## Calculated band gap and density for crystals that contain potassium

PBEsol calculations in VASP 6.6.1 gave the band gap and density listed here for 17 crystals that contain potassium.

<table>
<tr><th>crystal</th><th>band gap (eV)</th><th>density (g/cm³)</th></tr>
<tr><td>K2PbF4 (I4/mmm)</td><td>3.32</td><td>3.916</td></tr>
<tr><td>KHf2AsO6 (Amm2)</td><td>3.31</td><td>6.885</td></tr>
<tr><td>K2LaAgCl6 (Fm-3m)</td><td>3.10</td><td>2.881</td></tr>
<tr><td>KLaTiSnO6 (F-43m)</td><td>2.95</td><td>5.850</td></tr>
<tr><td>KH2BrCl2O (Pc)</td><td>2.52</td><td>1.990</td></tr>
<tr><td>KScSn2O6 (P4/mmm)</td><td>1.47</td><td>5.418</td></tr>
<tr><td>K2PtI4 (P4/mmm)</td><td>1.12</td><td>4.515</td></tr>
<tr><td>KCu6AgO4 (R-3m)</td><td>1.03</td><td>5.440</td></tr>
<tr><td>K4Br2O (I4/mmm)</td><td>0.99</td><td>2.560</td></tr>
<tr><td>KSe (P-62m)</td><td>0.60</td><td>2.920</td></tr>
<tr><td>KBS2 (R3m)</td><td>0.32</td><td>2.434</td></tr>
<tr><td>KAl9Co2 (P6/mmm)</td><td>0.00</td><td>3.179</td></tr>
<tr><td>KNaTa2S6 (P4/mmm)</td><td>0.00</td><td>4.639</td></tr>
<tr><td>KIn6Au4 (P-6m2)</td><td>0.00</td><td>10.059</td></tr>
<tr><td>K4NiPt (R-3m)</td><td>0.00</td><td>3.159</td></tr>
<tr><td>KAg2BN2 (I4/mmm)</td><td>0.00</td><td>5.561</td></tr>
<tr><td>KAs2 (cubic Laves)</td><td>0.00</td><td>4.491</td></tr>
</table>

KIn6Au4 has the highest density in the table, 10.059 g/cm³, and KH2BrCl2O the lowest density, 1.990 g/cm³. In this table, density and band gap show no clear relation. K2LaAgCl6 and KSe have nearly the same density (2.881 g/cm³ and 2.920 g/cm³) but clearly different band gap: 3.10 eV against 0.60 eV. Whether every one of these crystals can actually be made is not settled by such calculations. Some exist only on paper.